The band gap, effective electron mass and effective hole mass of crystals with the wurtzite structure as calculated

For 9 crystals with the wurtzite structure, the following table gives the band gap, effective electron mass and effective hole mass. These values come from calculations with GLLB-SC, carried out in GPAW. Before these calculations, the crystal structures had been relaxed with a different method, namely PBE. The mean atomic mass given in the table is not a result of the calculations but follows directly from the chemical formula.

\begin{tabular}{lrrrr}
\hline
crystal & mean atomic mass (u) & band gap (eV) & electron mass (mₑ) & hole mass (mₑ) \\
\hline
SnC & 65 & 1.2 & 0.1 & 0.22 \\
ZnSe & 72 & 2.2 & 0.1 & 0.29 \\
AlSb & 74 & 1.8 & 0.2 & 0.25 \\
GaN & 42 & 2.9 & 0.2 & 0.40 \\
GaP & 50 & 2.1 & 0.2 & 0.28 \\
ZnS & 49 & 3.6 & 0.2 & 0.45 \\
ZnO & 41 & 2.2 & 0.2 & 0.73 \\
AlN & 20 & 6.2 & 0.3 & 0.74 \\
BN & 12 & 7.8 & 0.4 & 0.72 \\
\hline
\end{tabular}

The table suggests that the band gap follows the effective hole mass in the same direction, so that a larger effective hole mass generally goes along with a larger band gap. A counterexample is provided by ZnO, whose effective hole mass of 0.73 mₑ is larger than the 0.45 mₑ of ZnS, while its band gap (2.2 eV) is nevertheless smaller than the 3.6 eV of ZnS. A close similarity in effective hole mass does not guarantee one in band gap. ZnO (0.73 mₑ) and BN (0.72 mₑ) are a case in point, with a band gap of 2.2 eV and 7.8 eV. The band gap ranges from 1.2 eV for SnC up to 7.8 eV for BN, so these two crystals mark the smallest and the largest band gap in the table.